In the table, 16 crystals of space group Pmm2 are given with their maximum atomic spin moment, density of states near the Fermi level and degree of spin polarisation near the Fermi level, which were obtained from PBE calculations in FLEUR. All structures had been relaxed beforehand, with PBEsol. No calculation is needed for the mean atomic mass, which is given by the formula.

| crystal | mean atomic mass (u) | max. spin moment of an atom (μB) | DOS within 0.2 eV of the Fermi level (states/eV per atom) | degree of spin polarisation (%) |
|---|---|---|---|---|
| FeCoNi | 58 | 2.61 | 0.8 | 55.4 |
| CoCu2Pt2Rh | 113 | 1.90 | 1.2 | 35.6 |
| FeCo2Ni4Au | 76 | 2.71 | 1.0 | 67.6 |
| Fe2Co2Ni3Pd | 64 | 2.94 | 0.7 | 56.9 |
| CoCu | 61 | 1.63 | 1.1 | 68.6 |
| MnFeNi5Ru | 63 | 2.78 | 1.1 | 1.6 |
| MnAg3 | 95 | 3.90 | 0.5 | 40.3 |
| Fe2Ni2PdPt3 | 115 | 3.13 | 0.9 | 51.6 |
| Mn2CoNi4Pt | 75 | 3.07 | 1.1 | 25.1 |
| Co3Au3Sn2 | 126 | 1.46 | 1.1 | 60.8 |
| Co2AgSn | 86 | 1.36 | 1.3 | 64.6 |
| CoCu2RhIr2 | 112 | 1.57 | 1.2 | 0.6 |
| FeCoPd | 74 | 2.91 | 0.7 | 60.9 |
| FeCo2Ni4Cu | 59 | 2.67 | 0.9 | 63.2 |
| CoNi2Pd | 71 | 1.85 | 1.4 | 78.3 |
| Mn2FeCu4Pt | 77 | 3.57 | 0.6 | 24.2 |

- In general, the maximum atomic spin moment is smaller where the density of states near the Fermi level is higher.
- An exception is found for Mn2CoNi4Pt and FeCoNi: the density of states near the Fermi level of Mn2CoNi4Pt is higher (1.1 states/eV per atom against 0.8 states/eV per atom), yet its maximum atomic spin moment is larger (3.07 μB against 2.61 μB).
- A further exception is seen for CoCu2Pt2Rh and Co3Au3Sn2, where CoCu2Pt2Rh has the higher density of states near the Fermi level (1.2 states/eV per atom vs. 1.1 states/eV per atom) while its maximum atomic spin moment, 1.90 μB, is larger than that of Co3Au3Sn2, 1.46 μB.
- The mean maximum atomic spin moment is 2.22 μB for the 12 crystals that contain cobalt and 3.34 μB for all others.